For 9 point defects in crystals that contain gallium, the table gives the maximum gap near the Fermi level, defect formation energy and maximum shift of a host atom as calculated with r2SCAN in VASP.

```
crystal	crystal structure	defect	max. gap near the Fermi level (eV)	defect formation energy (eV)	max. shift of a host atom (Å)
AlGaIn2O6	Cm	O vacancy (next to 1 Al and 2 Ga), cell of 29 atoms	2.3	4.73	0.261
Al2GaInO6	R3	In-on-Al antisite (site 2 of 2), cell of 40 atoms	3.8	4.52	0.232
AlGa4As5	Cm	As vacancy (site 3 of 5), cell of 29 atoms	0.6	3.92	0.695
LiGaS2	Pna2_1	S vacancy (site 1 of 2), cell of 31 atoms	2.9	3.09	0.543
Ga3InSb4	P-4m2	In interstitial, cell of 33 atoms	0.3	2.00	2.609
SrGa2Se4	Cccm	Ar interstitial, cell of 29 atoms	2.3	0.64	0.088
GaCuO2	P6_3/mmc	Ga-on-Cu antisite, cell of 32 atoms	0.8	0.44	0.088
AlGa2As3	Cmc2_1	Ga-on-Al antisite, cell of 24 atoms	1.2	0.36	0.005
Al4GaSb5	Imm2	Ga-on-Al antisite (site 1 of 2), cell of 30 atoms	1.3	0.06	0.013
```

At the top of the range for maximum shift of a host atom stands the In interstitial in Ga3InSb4 with 2.609 Å. At the bottom stands the Ga-on-Al antisite in AlGa2As3 with 0.005 Å. The table shows a tendency for defect formation energy and maximum shift of a host atom to rise together. The tendency does not hold for the O vacancy in AlGaIn2O6 and the In interstitial in Ga3InSb4. With 4.73 eV against 2.00 eV, the O vacancy in AlGaIn2O6 has the higher defect formation energy, yet its maximum shift of a host atom (0.261 Å) is smaller than that of the In interstitial in Ga3InSb4 (2.609 Å). We see the same break for the In-on-Al antisite in Al2GaInO6 compared with the S vacancy in LiGaS2. The defect formation energy of the In-on-Al antisite in Al2GaInO6 is higher, at 4.52 eV against 3.09 eV for the S vacancy in LiGaS2, while its maximum shift of a host atom is smaller, at 0.232 Å against 0.543 Å. The 3 crystals that contain indium have a mean maximum shift of a host atom of 1.034 Å, the others one of 0.239 Å. Each defect is neutral, and its energy counts atoms exchanged with the pure elements.